Calculated values (TPSS, VASP 6.6.1) of the densities of states near the Fermi level are listed for 12 crystals that contain sulfur. The crystal structures were relaxed beforehand with PBE+D3(BJ). Unlike the other columns, the mean atomic mass is not a result of the calculations but of the formula.

```
crystal	mean atomic mass (u)	DOS within 0.2 eV of the Fermi level (states/eV per atom)
PtReSeS3 (P3m1)	92.74	0.868
ReTeS (P-6m2)	115.29	0.859
VWSeS3 (P3m1)	68.32	0.211
NbWSeS3 (P3m1)	75.32	0.450
TaWSeS3 (P3m1)	89.99	0.423
TaSeS (P6_3mc)	97.33	0.787
TaSnSe2S2 (P3m1)	86.95	0.460
ReSeS (R3m)	99.08	0.676
ReMoSeS3 (P3m1)	76.22	0.466
ZrSnSe2S2 (P3m1)	72.00	0.349
NbSnSe2S2 (P3m1)	72.28	0.520
NbWTeS3 (P3m1)	83.42	0.705
```

Range of the density of states near the Fermi level: from 0.211 states/eV per atom for VWSeS3 to 0.868 states/eV per atom for PtReSeS3. The mean atomic mass tends to be higher where the density of states near the Fermi level is higher.

NbSnSe2S2 and TaWSeS3 go against this. NbSnSe2S2 has the higher density of states near the Fermi level (0.520 states/eV per atom against 0.423 states/eV per atom), yet its mean atomic mass is lower: 72.28 u against 89.99 u. Though PtReSeS3 and ReTeS differ little in density of states near the Fermi level (0.868 states/eV per atom against 0.859 states/eV per atom), their mean atomic masses differ clearly (92.74 u against 115.29 u).